For 10 crystals that contain caesium I ran MS2 calculations in VASP. The table shows the resulting volume per atom, density and band gap. The average atomic mass is fixed by the formula, so it doesn't depend on the calculations.

| crystal | structure | volume per atom (Å³) | density (g/cm³) | band gap (eV) | mean atomic mass (u) |
|---|---|---|---|---|---|
| CsI | CsCl type | 49.078 | 4.4 | 4.6 | 129.9 |
| CsPbI3 | Cmcm | 46.381 | 5.2 | 2.5 | 144.2 |
| Cs2HI | P4/mbm | 43.146 | 3.8 | 3.4 | 98.4 |
| CsBr | CsCl type | 40.550 | 4.4 | 5.2 | 106.4 |
| CsAu | CsCl type | 38.724 | 7.1 | 1.0 | 164.9 |
| Cs3KAu4 | Im-3m | 36.829 | 6.9 | 0.3 | 153.2 |
| CsCdBr3 | cubic perovskite | 34.060 | 4.7 | 1.2 | 97.0 |
| CsK3Au4 | Im-3m | 32.593 | 6.6 | 0.0 | 129.8 |
| CsLaS2 | R-3m | 32.560 | 4.3 | 2.8 | 84.0 |
| Cs2PtC2 | P-3m1 | 29.148 | 5.5 | 1.2 | 97.0 |

- Of all the entries, CsBr comes out with the largest band gap (5.2 eV), while the smallest band gap belongs to CsK3Au4 (0.0 eV).
- As a rough trend, the entries with a higher density have a smaller band gap.
- One case that doesn't fit is CsBr compared with Cs2HI. The density of CsBr is 4.4 g/cm³ and that of Cs2HI is 3.8 g/cm³, but the band gap of CsBr (5.2 eV) is larger than the 3.4 eV of Cs2HI.